The band gaps of 14 crystals that contain silver were calculated with PBEsol+D3 in GPAW and are tabulated below. Structural relaxation preceded the calculations and was done with r2SCAN. Mean atomic masses derive from the formulas, not from the calculations. Measured band gaps are usually larger than those obtained with PBEsol+D3. Calculations of this kind do not show whether all of these crystals can be made, and some exist only on paper.

```
crystal                band gap (eV)  mean atomic mass (u)
Al5Cu4Ag (C2/m)                0.000                    50
GaAgO2 (P3m1)                  0.492                    52
AgGaS2 (P3m1)                  0.794                    60
AlAgSeS (I2_12_12_1)           1.432                    61
Rb2LaAgCl6 (Fm-3m)             3.285                    63
Cu7Ag (P-6m2)                  0.000                    69
AgSbS2 (C2/c)                  1.272                    73
AlCuAg2 (P2/m)                 0.000                    77
AlCuAg2 (Cm)                   0.000                    77
GaAgSe2 (I-42d)                0.279                    84
CsAgO (I4/mmm)                 1.411                    86
CuAg5Sn2 (Pmm2)                0.000                   105
Cs2AgBiI4Br2 (I4/mmm)          0.808                   125
Ba2SrCaAg4Bi4 (C2/m)           0.000                   139
```

The 5 crystals that contain copper have a mean band gap of 0.000 eV, the others one of 1.086 eV. Across the table, band gap does not follow mean atomic mass in any evident way.